## Crystals of four elements: volume per atom and minimum direct gap

Using VASP 6.6.1 at the PBE+D4 level, we obtain the volume per atom and minimum direct gap for 12 crystals of four elements. The table below summarizes them.

| crystal | volume per atom (Å³) | minimum direct gap (eV) |
|---|---|---|
| LaAl2BiO6 (R32) | 10.9 | 2.83 |
| Zn2Cd2SeS3 (P3m1) | 23.1 | 1.16 |
| Sr2AlSbO6 (Fm-3m) | 11.9 | 2.06 |
| Ga3InTe2Se2 (P3m1) | 28.2 | 0.35 |
| MgAlInO4 (R3m) | 11.3 | 2.81 |
| Al2Ga2AsP3 (Fmm2) | 20.8 | 1.59 |
| AlGaSbAs (P3m1) | 25.6 | 0.29 |
| AlGa4SbAs4 (Imm2) | 23.9 | 0.35 |
| GaInCu2O4 (P-3m1) | 12.5 | 0.96 |
| AlGaIn2As4 (Pmm2) | 25.5 | 0.28 |
| AlGaIn2S6 (P-6m2) | 20.7 | 0.42 |
| Ga3InSe2S2 (P3m1) | 23.9 | 0.94 |

On the whole, the volume per atom falls as the minimum direct gap rises, although the trend admits exceptions. Zn2Cd2SeS3 and AlGaIn2S6 depart from the trend. With a minimum direct gap of 1.16 eV, Zn2Cd2SeS3 exceeds AlGaIn2S6 (0.42 eV), yet the volume per atom of Zn2Cd2SeS3, 23.1 Å³, is larger than that of AlGaIn2S6, 20.7 Å³. Ga3InTe2Se2 and AlGaIn2As4 form a further exception. Ga3InTe2Se2 has the larger minimum direct gap (0.35 eV against 0.28 eV), but its volume per atom of 28.2 Å³ is larger than the 25.5 Å³ of AlGaIn2As4.